Here we look at 10 crystals that contain vanadium. For each one, the density of states near the Fermi level, volume per atom and density were computed with r2SCAN+D3(BJ)-ATM, using the unnamed code, and the results are collected in the table.

```
crystal    structure  DOS within 0.2 eV of the Fermi level (states/eV per atom)  volume per atom (Å³)  density (g/cm³)
V8Au          I4/mmm                                                       0.95                13.523              8.2
VGe2          P6_222                                                       0.59                14.246              7.6
V3Ge           Pm-3n                                                       1.41                13.148              7.1
NbV3N4        P4/mmm                                                       0.76                 9.199              6.8
V2SeS          P-6m2                                                       0.87                14.174              6.2
VWSeS3          P3m1                                                       0.17                18.503              6.1
VB2           P6/mmm                                                       0.38                 7.693              5.2
V5S4            I4/m                                                       0.59                13.839              5.1
ZrTi2VSi4       Pmmm                                                       0.53                14.686              5.0
VO2         P4_2/mnm                                                       0.45                 9.672              4.7
```

Start by finding the ends of the range. V3Ge has the highest density of states near the Fermi level in the table, 1.41 states/eV per atom, and VWSeS3 has the lowest density of states near the Fermi level, 0.17 states/eV per atom. Sort the rows by density of states near the Fermi level and the density mostly climbs along with it, so a higher density of states near the Fermi level usually means a higher density. Not every pair follows this rule. ZrTi2VSi4 has a higher density of states near the Fermi level than VWSeS3 (0.53 states/eV per atom against 0.17 states/eV per atom), yet its density is lower: 5.0 g/cm³ against 6.1 g/cm³. We can also point to V2SeS and VGe2 as an exception. The values of density of states near the Fermi level are 0.87 states/eV per atom and 0.59 states/eV per atom, so V2SeS has the higher density of states near the Fermi level. Its density, though, is lower than that of VGe2, with 6.2 g/cm³ against 7.6 g/cm³.